In the table, 16 crystals of two elements are listed together with their density of states near the Fermi level and Fermi velocity, obtained from SCAN calculations performed in VASP 6.6.1. The geometries were taken from an earlier relaxation with r2SCAN. The mean atomic mass in the table is not a calculated result but follows from the chemical formula.

| crystal | DOS within 0.2 eV of the Fermi level (states/eV per atom) | mean Fermi velocity (×10⁵ m/s) | mean atomic mass (u) |
|---|---|---|---|
| AuSn (NiAs type) | 0.3 | 11.7 | 158 |
| SiC (WC type) | 0.3 | 11.6 | 20 |
| Ag3Sb (Pmm2) | 0.3 | 9.7 | 111 |
| PdSe (rock salt) | 0.6 | 9.6 | 93 |
| PtGe (NiAs type) | 0.4 | 8.1 | 134 |
| LaSi2 (I4/mmm) | 0.4 | 7.7 | 65 |
| NbW (Cmmm) | 0.6 | 7.6 | 138 |
| LaCu2 (P6/mmm) | 0.6 | 5.7 | 89 |
| LaPt (Cmcm) | 0.7 | 5.6 | 167 |
| NbRh (Pmma) | 0.9 | 4.3 | 98 |
| Ca3In (Fm-3m) | 0.7 | 4.3 | 59 |
| PtRu3 (Imm2) | 1.0 | 4.1 | 125 |
| WAs (wurtzite) | 0.9 | 3.7 | 129 |
| LaZn2 (P6/mmm) | 1.0 | 3.4 | 90 |
| Ni3Pt (Cu3Au type) | 1.2 | 2.9 | 93 |
| Pd2W (I4/mmm) | 0.6 | 2.0 | 132 |

- The Fermi velocities range from 2.0 ×10⁵ m/s for Pd2W to 11.7 ×10⁵ m/s for AuSn.
- In general, the Fermi velocity is lower where the density of states near the Fermi level is higher.
- Compare NbRh and Pd2W: the density of states near the Fermi level is higher for NbRh (0.9 states/eV per atom against 0.6 states/eV per atom), whereas the Fermi velocity of NbRh is higher (4.3 ×10⁵ m/s against 2.0 ×10⁵ m/s). This does not follow the tendency.